**Calculated surface energy and band gap for films that contain lead**

The table lists surface energy and band gap for 9 films that contain lead. All values were calculated with r2SCAN in GPAW.

```
crystal          crystal structure    film  surface energy (J/m²)  band gap (eV)
Mg2Pb(10-10)             CdI2 type  14.7 Å                    0.5          0.000
Pb2TeSe(110)                  P4mm   6.3 Å                    0.1          1.329
CaCdPb(10-10)                P-62m  20.0 Å                    0.8          0.000
Pb6Te5Se(10-10)              P-3m1  11.7 Å                    0.4          0.711
Pb3Se2S(001)                  Immm   6.4 Å                    0.6          0.000
ZnPbS2(11-20)                  R3m   5.8 Å                    0.4          2.039
SnPb2Te2Se(100)               Imm2   8.9 Å                    0.2          0.725
MgPb2Te2Se(110)               I4mm  12.6 Å                    0.2          0.923
Ti3Pb(0001)               P6_3/mmc   4.7 Å                    1.5          0.000
```

Surface energy and band gap tend to move in opposite directions. Where the surface energy is higher, the band gap is mostly smaller. One exception is ZnPbS2(11-20) compared with SnPb2Te2Se(100). The surface energy of ZnPbS2(11-20) is higher (0.4 J/m² against 0.2 J/m²). Its band gap, 2.039 eV, is still larger than the 0.725 eV of SnPb2Te2Se(100).